This table collects the calculated volume per atom, minimum optical phonon frequency, elastic constant C44 and elastic constant C12 of 7 crystals of space group R-3. UPET serves for all calculations, which use PET-MAD-S 1.6.

| crystal | volume per atom (Å³) | min. optical phonon at Γ (cm⁻¹) | C44 (GPa) | C12 (GPa) |
|---|---|---|---|---|
| GaInF6 | 12.9 | 138 | 53 | −11.3 |
| NbGaBr6 | 31.5 | −39 | 7 | 4.5 |
| CaPdBr6 | 28.8 | 59 | 15 | 15.1 |
| Li2VSbO6 | 9.7 | 150 | 121 | 61.9 |
| Al6Ag | 16.0 | 126 | 40 | 67.9 |
| ZnSnO3 | 11.4 | 121 | 36 | 154.4 |
| Cu2WSnO6 | 10.9 | 90 | 95 | 170.0 |

A larger volume per atom mostly goes with a lower elastic constant C44 in this set. The trend does not hold for GaInF6 and ZnSnO3. Although the volume per atom of GaInF6 is larger (12.9 Å³ against 11.4 Å³), its elastic constant C44 is higher (53 GPa against 36 GPa). Of all entries, NbGaBr6 shows the largest volume per atom, at 31.5 Å³, while Li2VSbO6 shows the smallest volume per atom, at 9.7 Å³. We list imaginary phonon frequencies as negative numbers. Any negative entry therefore indicates that the structure is unstable in the form given.